The table lists the minimum direct gaps of 14 crystals that contain oxygen, calculated with WC in PySCF. The structures are relaxed with PBE first and then used as they are. The mean atomic mass column reflects the formula of each crystal, not a computed value.

| crystal | structure | mean atomic mass (u) | minimum direct gap (eV) |
|---|---|---|---|
| NaLiO | P6_3/mmc | 15.3 | 2.870 |
| SiO2 | P6_422 | 20.0 | 6.290 |
| SiO2 | C2 | 20.0 | 6.236 |
| MgO | wurtzite | 20.2 | 3.044 |
| MgO | P6_3/mmc | 20.2 | 3.054 |
| Al2O3 | R-3c | 20.4 | 5.699 |
| ScAl2GaO6 | R3 | 26.5 | 4.053 |
| Si3SnO8 | C2 | 27.6 | 3.502 |
| Al2GaInO6 | R3 | 33.5 | 2.958 |
| LuAl2GaO6 | R3 | 39.5 | 3.594 |
| ZrSnPb2O6 | R3m | 72.0 | 2.791 |
| ScTaPb2O6 | Fm-3m | 73.6 | 2.451 |
| Ba2TaBiO6 | Fm-3m | 76.1 | 2.662 |
| Ba2TaBiO6 | R-3 | 76.1 | 2.583 |

Crystals with a higher mean atomic mass mostly have a smaller minimum direct gap. ScAl2GaO6 and NaLiO go the other way. ScAl2GaO6 has the higher mean atomic mass, 26.5 u against 15.3 u, and still its minimum direct gap is larger, 4.053 eV against 2.870 eV.

For the 3 crystals that contain silicon, the minimum direct gap averages 5.343 eV. The rest average 3.251 eV. MgO (P6_3/mmc) and Al2O3 have nearly the same mean atomic mass, 20.2 u and 20.4 u, but clearly different minimum direct gaps, 3.054 eV and 5.699 eV. SiO2 (P6_422) has the largest minimum direct gap in the table, at 6.290 eV, and ScTaPb2O6 the smallest, at 2.451 eV.